**Calculated change in volume per atom, substitution energy and distance to the site's neighbours of antimony-doped crystals**

The table lists change in volume per atom, substitution energy and distance to the site's neighbours for 10 antimony-doped crystals, calculated with SevenNet-l3i5 in SevenNet 0.13.0.

```
crystal     crystal structure                                                                defect  change in volume (%)  substitution energy (eV)  mean distance to neighbours (Å)
CaIn2Si2                 Cmm2                                            Sb-doped, cell of 30 atoms                   1.3                      -0.8                             2.95
Li2GePbSe4                I-4                                            Sb-doped, cell of 32 atoms                  -0.1                       1.1                             2.90
Si7Ge                    R-3m  Sb-doped, +0.8% biaxial strain in the (0001) plane, cell of 32 atoms                   1.3                       0.1                             2.80
Mg4Se3S                    Pm                                            Sb-doped, cell of 32 atoms                   2.7                       2.7                             2.73
Ge                    diamond                                            Sb-doped, cell of 32 atoms                   1.5                       0.3                             2.67
Si3Ge                    P3m1                                            Sb-doped, cell of 36 atoms                   1.6                       0.7                             2.62
Si7Ge3                     Cm                                            Sb-doped, cell of 30 atoms                   1.4                       0.8                             2.58
ScN                  P6_3/mmc                                            Sb-doped, cell of 32 atoms                   7.6                       6.7                             2.58
SiGeSn2O8                Cmmm                                            Sb-doped, cell of 48 atoms                   2.3                       1.0                             2.02
Si3Ge3N8                  P-6                                            Sb-doped, cell of 28 atoms                   4.2                       5.0                             2.01
```

Sorting by change in volume per atom roughly reverses the order by distance to the site's neighbours: the larger the change in volume per atom, the smaller the distance to the site's neighbours, on the whole. Compare Sb-doped Mg4Se3S with Sb-doped Si7Ge3: the change in volume per atom of Sb-doped Mg4Se3S is larger at 2.7 % (against 1.4 %), but its distance to the site's neighbours of 2.73 Å is larger than the 2.58 Å of Sb-doped Si7Ge3. Of all entries, Sb-doped CaIn2Si2 has the largest distance to the site's neighbours, 2.95 Å, and Sb-doped Si3Ge3N8 the smallest, 2.01 Å. The defects are neutral. Their energies refer to atoms exchanged with the pure elements.